# Table of electron affinity and band gap, films with (110) faces

Calculations with PBE in GPAW gave the electron affinity and band gap shown here. The set covers 6 films with (110) faces. Geometry relaxation was done separately, using PBEsol.

```
crystal,crystal structure,film,electron affinity (eV),band gap (eV)
TiS2(110),I-42d,7.6 Å,5.459,1.142
ZnSnP2(110),I-42d,7.9 Å,4.425,0.705
InAs(110),zinc blende,12.9 Å,4.239,0.601
SiO2(110),rutile,5.9 Å,3.872,4.110
CsI(110),CsCl type,19.1 Å,1.380,3.549
LiF(110),rock salt,15.6 Å,1.035,6.112
```

The band gap spans from 0.601 eV for InAs(110) to 6.112 eV for LiF(110). In most cases, where the electron affinity is larger, the band gap is smaller. TiS2(110) goes against this. Its electron affinity is larger than that of InAs(110) (5.459 eV against 4.239 eV). Yet its band gap is larger (1.142 eV against 0.601 eV).